The following 12 crystals that contain indium are listed with their elastic constant C44, Poisson's ratio and elastic constant C12, as calculated with PBEsol in the unnamed program. The mean atomic mass requires no calculation beyond the formula, so it is not a computed result.

| crystal | mean atomic mass (u) | C44 (GPa) | Poisson's ratio | C12 (GPa) |
|---|---|---|---|---|
| InTlTe2 (I4/mcm) | 143.60 | 16.7 | 0.2567 | 18 |
| AgInTe2 (R3m) | 119.47 | 9.8 | 0.3856 | 43 |
| InSn (NiAs type) | 116.76 | 14.7 | 0.4115 | 42 |
| In4CdSb4S (R3m) | 109.08 | 17.1 | 0.3058 | 31 |
| AlGaIn2Se6 (R3) | 80.02 | 16.3 | 0.3601 | 64 |
| InNi4Ge3 (Im-3m) | 70.94 | 26.0 | 0.4226 | 132 |
| GaInAg2S4 (I-4) | 66.07 | 24.9 | 0.3726 | 61 |
| LuGa2InO6 (P-3m1) | 52.52 | 99.5 | 0.3158 | 139 |
| AlGa3InP5 (R3m) | 50.58 | 40.0 | 0.2613 | 49 |
| Ga2InN3 (I-4m2) | 49.38 | 113.8 | 0.2899 | 60 |
| YSc2InN4 (I-4m2) | 43.71 | 134.9 | 0.2268 | 110 |
| Al3InO6 (R3) | 29.18 | 104.2 | 0.2700 | 160 |

The elastic constant C12 ranges from 18 GPa for InTlTe2 to 160 GPa for Al3InO6. As a rule, a higher mean atomic mass goes with a lower elastic constant C12, though the pattern is not strict. The trend does not hold everywhere. Compared with Ga2InN3, InNi4Ge3 has a higher mean atomic mass (70.94 u against 49.38 u), but its elastic constant C12 is higher (132 GPa against 60 GPa).